We calculate the density, formation energy and volume per atom of 14 crystals of three elements with PBEsol, using Quantum ESPRESSO, and collect the values in the table below.

```
crystal            density (g/cm³)  formation energy (eV/atom)  volume per atom (Å³)
Ba3Al2In2 (Immm)               4.6                      -0.294                  35.6
K4CdP2 (R-3m)                  2.3                      -0.337                  34.7
HgCdTe2 (P6_3mc)               6.8                      -0.239                  34.6
In4As3P (P-43m)                5.4                      -0.195                  27.5
CdHgS2 (Cm)                    6.2                      -0.400                  25.1
Mg3H2Cl4 (I4/mmm)              1.9                      -1.213                  21.5
CdHgO2 (P3m1)                  8.5                      -0.607                  16.9
RbAlH4 (I-4m2)                 2.0                      -0.168                  16.5
NiPdGe2 (Pmn2_1)               8.9                      -0.397                  14.5
NaAuF4 (I4/mcm)                5.9                      -1.764                  13.9
Fe3PdIr3 (R3)                 15.4                       0.023                  13.1
Nb3WO8 (Cmmm)                  7.1                      -2.440                  11.5
Ta2AlC3 (Cmcm)                11.2                      -0.361                  10.5
CrMo5N6 (C2/m)                 9.0                      -0.630                   9.5
```

A higher density tends to go with a smaller volume per atom in this table. HgCdTe2 departs from this tendency: its density is higher than that of RbAlH4 (6.8 g/cm³ against 2.0 g/cm³), yet its volume per atom is larger (34.6 Å³ against 16.5 Å³). The higher density of HgCdTe2 comes from the mass of its atoms. They average 142 u, compared with 19 u in RbAlH4, which outweighs the larger volume per atom of HgCdTe2. Averaged over the 4 crystals that contain cadmium, the volume per atom is 27.8 Å³, compared with 17.4 Å³ for the rest.